The density of states near the Fermi level and work function of 11 films with (001) faces are listed below. They were computed with Quantum ESPRESSO 7.5, using PBE. The crystal structures had been relaxed with PBEsol before these calculations.

```
crystal      crystal structure                    film  DOS within 0.2 eV of the Fermi level (states/eV per atom)  work function (eV)
NiIrGe(001)             P4/nmm                  18.3 Å                                                       0.85               4.854
NiS(001)             rock salt                  14.0 Å                                                       0.80               5.182
Ti2N(001)             I4_1/amd                  13.2 Å                                                       0.58               3.559
ScSe(001)                    –  8 Å, Sc at the surface                                                       0.54               2.953
ScS(001)             rock salt                   7.7 Å                                                       0.47               2.840
IrSi(001)                 Pnma                   6.3 Å                                                       0.46               4.888
TiN(001)             rock salt                   6.3 Å                                                       0.39               2.839
AlAuHg(001)                  –  9 Å, Hg at the surface                                                       0.38               4.527
TaC(001)             rock salt                   6.7 Å                                                       0.33               3.484
PtSi(001)                 Pnma                  11.9 Å                                                       0.32               4.718
AlAu2(001)                   –  9 Å, Au at the surface                                                       0.31               4.719
```

The density of states near the Fermi level of NiIrGe(001) is 0.85 states/eV per atom, the highest in the table. The density of states near the Fermi level of AlAu2(001) is 0.31 states/eV per atom, the lowest. No clear link between the work function and the density of states near the Fermi level can be seen here.